For 7 crystals of space group Cmmm that contain oxygen, the minimum direct gaps were computed with PBE. The program used was CP2K. The table summarises the results. We should point out that the mean atomic mass is simply obtained from the formula and was not calculated.

\begin{tabular}{lrr}
\hline
crystal & mean atomic mass (u) & minimum direct gap (eV) \\
\hline
Sr3Zr2HfO9 & 51.19 & 3.702 \\
HfTeO4 & 61.68 & 1.925 \\
TiTeO4 & 39.91 & 1.011 \\
LuSc2Al3O9 & 32.65 & 1.994 \\
Ba3Zr2HfO9 & 61.13 & 3.474 \\
Ca3Zr2HfO9 & 41.68 & 3.724 \\
La3TaO7 & 64.52 & 3.697 \\
\hline
\end{tabular}

The minimum direct gap ranges from 1.011 eV for TiTeO4 to 3.724 eV for Ca3Zr2HfO9. Knowing the minimum direct gap of a crystal in this table does not allow a reliable guess at its mean atomic mass. Although Ca3Zr2HfO9 and La3TaO7 have almost equal minimum direct gap, 3.724 eV and 3.697 eV, their values of mean atomic mass are clearly different, 41.68 u and 64.52 u.